Table of minimum optical phonon frequency and maximum zone-centre phonon frequency without LO shift for crystals that contain sulfur

In this exercise we work with 8 crystals that contain sulfur, whose minimum optical phonon frequency and maximum zone-centre phonon frequency without LO shift were computed at the PET-OMat-S level in UPET 0.3.1.

| crystal | structure | min. optical phonon at Γ (cm⁻¹) | max. phonon at Γ, no LO shift (cm⁻¹) |
|---|---|---|---|
| InAsTeS2 | Imm2 | −147.5 | 317.8 |
| SrPdS2O | Cmcm | −129.6 | 489.1 |
| Ba2TaSbS6 | R-3 | −103.4 | 384.3 |
| Pb4TeSe2S | Pmmm | −59.4 | 164.4 |
| Mg4Pb4SeS7 | Cm | 31.2 | 333.4 |
| CdCu2PbTeS3 | Cm | 48.7 | 263.0 |
| Cu3CS | Amm2 | 60.8 | 572.2 |
| Ca3SiS | P3m1 | 66.8 | 312.2 |

Comparing minimum optical phonon frequency with maximum zone-centre phonon frequency without LO shift row by row, no consistent pattern appears. The minimum optical phonon frequency ranges from −147.5 cm⁻¹ for InAsTeS2 up to 66.8 cm⁻¹ for Ca3SiS.

Any negative value in this table marks an imaginary phonon frequency. From it we conclude that the structure, as given, is not stable.